### Density, mean nearest-neighbour distance and formation energy of crystals of three elements

Listed here are 8 crystals of three elements together with their density, mean nearest-neighbour distance and formation energy, each obtained from a PBEsol calculation in the unnamed code.

\begin{tabular}{lrrrr}
\hline
crystal & structure & density (g/cm³) & mean nearest-neighbour distance (Å) & formation energy (eV/atom) \\
\hline
CaNiF3 & cubic perovskite & 3.9 & 2.188 & -2.121 \\
VWO5 & I4mm & 4.6 & 1.811 & -2.133 \\
SrTe2O6 & Cmcm & 5.8 & 2.009 & -1.546 \\
CdSn5Se6 & C2/m & 6.3 & 2.894 & -0.443 \\
ZrNb3N4 & Pmm2 & 8.2 & 2.194 & -1.445 \\
ZrCo6Ge6 & P6/mmm & 8.8 & 2.426 & -0.416 \\
Fe3CoNi3 & Imm2 & 8.9 & 2.458 & 0.009 \\
Ta2Al5Pt & P4/mmm & 9.1 & 2.728 & -0.284 \\
\hline
\end{tabular}

In general, the formation energy tends to be higher where the mean nearest-neighbour distance is larger, though not in every case. Not every pair follows the pattern. For CdSn5Se6 and Fe3CoNi3, the mean nearest-neighbour distances are 2.894 Å and 2.458 Å, so CdSn5Se6 has the larger mean nearest-neighbour distance, yet the formation energies are −0.443 eV/atom and 0.009 eV/atom, and the formation energy of CdSn5Se6 is the lower one.